Effective electron mass, effective hole mass and formation energy of crystals of three elements from calculation

The following table reports calculated effective electron mass, effective hole mass and formation energy for 8 crystals of three elements, obtained with rev-vdW-DF2 in Quantum ESPRESSO 7.5.

| crystal | electron mass (mₑ) | hole mass (mₑ) | formation energy (eV/atom) |
|---|---|---|---|
| InB2N3 (P6_3/mcm) | 0.85 | 1.1 | -0.5701 |
| MgPbI4 (R-3m) | 0.68 | 1.0 | -0.8989 |
| SnPbI6 (R3) | 0.89 | 0.9 | -0.7446 |
| Hg4Se3S (P-1) | 0.28 | 0.6 | -0.1510 |
| GaBP2 (P-6m2) | 0.25 | 0.6 | 0.4713 |
| Sn3Se5S (P3m1) | 0.29 | 0.6 | -0.3738 |
| B6AsN5 (P-6m2) | 0.09 | 0.4 | -0.1586 |
| Ge2TeSe (P2_1/m) | 0.22 | 0.3 | -0.1582 |

A higher formation energy is, for most of the crystals, accompanied by a smaller effective electron mass. Comparing Hg4Se3S and B6AsN5 shows a deviation from this behaviour, since Hg4Se3S combines a higher formation energy (-0.1510 eV/atom against -0.1586 eV/atom) with an effective electron mass that is larger (0.28 mₑ against 0.09 mₑ).